### Table of formation energy, elastic constant C13 and elastic constant C33 for crystals that contain cadmium

This table summarises the formation energy, elastic constant C13 and elastic constant C33 of 10 crystals that contain cadmium. Each value comes from a SevenNet-l3i5 calculation run in SevenNet 0.13.0.

```json
[
  {"crystal": "MgCd2Hg3Se6", "structure": "P3m1", "formation energy (eV/atom)": -0.513, "C13 (GPa)": 30.1, "C33 (GPa)": 68.18},
  {"crystal": "MgZnCdO3", "structure": "P3m1", "formation energy (eV/atom)": -1.640, "C13 (GPa)": 101.3, "C33 (GPa)": 264.15},
  {"crystal": "BeCd5Se3S3", "structure": "P3m1", "formation energy (eV/atom)": -0.591, "C13 (GPa)": 37.1, "C33 (GPa)": 96.92},
  {"crystal": "Mn3ZnCd2Te6", "structure": "P312", "formation energy (eV/atom)": -0.148, "C13 (GPa)": 33.5, "C33 (GPa)": 60.97},
  {"crystal": "In2CdSiO6", "structure": "R-3", "formation energy (eV/atom)": -1.684, "C13 (GPa)": 63.6, "C33 (GPa)": 223.39},
  {"crystal": "Cd4CF4", "structure": "I4/mmm", "formation energy (eV/atom)": -1.182, "C13 (GPa)": 64.8, "C33 (GPa)": 148.52},
  {"crystal": "CdSiSb2", "structure": "I-42d", "formation energy (eV/atom)": 0.064, "C13 (GPa)": 35.4, "C33 (GPa)": 50.33},
  {"crystal": "Cd5Se4S", "structure": "R3m", "formation energy (eV/atom)": -0.630, "C13 (GPa)": 32.9, "C33 (GPa)": 73.77},
  {"crystal": "MnCdTe2", "structure": "P312", "formation energy (eV/atom)": -0.188, "C13 (GPa)": 33.9, "C33 (GPa)": 60.72},
  {"crystal": "Mn3Zn2CdTe6", "structure": "P312", "formation energy (eV/atom)": -0.144, "C13 (GPa)": 34.6, "C33 (GPa)": 60.60}
]
```

As a rule, though not in every case, the formation energy is lower where the elastic constant C33 is higher. The tendency does not hold for MgZnCdO3 and In2CdSiO6. The elastic constant C33 is 264.15 GPa for MgZnCdO3 and 223.39 GPa for In2CdSiO6, while the formation energy is -1.640 eV/atom and -1.684 eV/atom respectively, so the formation energy of MgZnCdO3 is higher. For the 3 entries that contain tellurium, the mean formation energy comes to -0.160 eV/atom. For all other entries it is -0.882 eV/atom. Of the crystals listed, CdSiSb2 has the highest formation energy (0.064 eV/atom) and In2CdSiO6 the lowest (-1.684 eV/atom).